### Calculated maximum zone-centre phonon frequency without LO shift, elastic constant C11, transverse speed of sound and formation energy of crystals that contain arsenic

We consider 11 crystals that contain arsenic. Their maximum zone-centre phonon frequency without LO shift, elastic constant C11, transverse speed of sound and formation energy, given in the table, are results of LDA calculations carried out in Quantum ESPRESSO.

```
crystal	max. phonon at Γ, no LO shift (cm⁻¹)	C11 (GPa)	transverse speed of sound (km/s)	formation energy (eV/atom)
Al4AsP3 (R3m)	460	156	4.062	-0.5643
Al3AsP2 (I-4m2)	443	155	3.952	-0.5532
Al3AsP2 (P3m1)	440	154	3.952	-0.5523
Al2AsP (I-42d)	430	123	3.758	-0.5339
AlAs (zinc blende)	360	113	3.300	-0.4690
Al2SbAs (R3m)	362	116	2.906	-0.2721
In3As2P (I-4m2)	305	109	2.314	-0.2003
Al4Sb3As (P3m1)	358	105	2.715	-0.1972
AlB3As2P2 (R3m)	757	266	4.953	-0.1353
AlIn2As3 (P-3m1)	228	119	2.127	-0.1243
BAs (zinc blende)	702	288	4.991	-0.0239
```

Among these crystals, BAs has the highest elastic constant C11 and Al4Sb3As the lowest. In most cases, the crystals whose elastic constant C11 is higher are also those whose maximum zone-centre phonon frequency without LO shift is higher. One exception is AlIn2As3. Its elastic constant C11 of 119 GPa exceeds the 113 GPa of AlAs, while its maximum zone-centre phonon frequency without LO shift, at 228 cm⁻¹, is lower than that of AlAs, at 360 cm⁻¹.